## Calculated maximum atomic spin moment and band gap on the k-point mesh of crystals of space group Imma

This table gives the maximum atomic spin moment and band gap on the k-point mesh of 18 crystals of space group Imma. The values come from r2SCAN calculations run in VASP. The crystal structures had been relaxed with PBE+U before these calculations. Zero stands for any gap under 0.1 eV. Unlike the other columns, the mean atomic mass is fixed by the formula.

```
crystal    max. spin moment of an atom (μB)  mean atomic mass (u)  gap on the k-point mesh (eV)
CsVTlF6                                 1.1                    56                          0.00
K2MnCoF7                                4.4                    30                          0.00
InNiHgO4                                1.0                    63                          0.00
CrCoAgO4                                2.7                    40                          0.00
Y2CrMoO7                                2.9                    40                          0.00
CsMnAgF6                                3.4                    46                          0.00
CoAg2PdF7                               2.8                    47                          0.00
MnCoAg2F7                               3.8                    42                          0.16
MnFeAg2F7                               4.5                    42                          0.33
MgCrCu2F7                               2.9                    31                          0.63
CsFeNiF5                                3.7                    43                          0.98
CsZnCoF6                                3.2                    41                          1.00
KMgNiF6                                 2.2                    26                          1.02
LiVCoO4                                 2.6                    26                          1.07
CsCrPdF6                                2.8                    45                          1.41
NaSrCo2F7                               2.8                    33                          1.68
Na2AlCoF7                               2.8                    24                          1.83
RbMnAlF6                                4.6                    31                          3.60
```

The largest maximum atomic spin moment in the table belongs to RbMnAlF6, at 4.6 μB. The smallest belongs to InNiHgO4, at 1.0 μB. These data show no clear dependence of the maximum atomic spin moment on the mean atomic mass. A mean maximum atomic spin moment of 4.1 μB holds for the 5 crystals that contain manganese. The remaining crystals give a mean of 2.6 μB.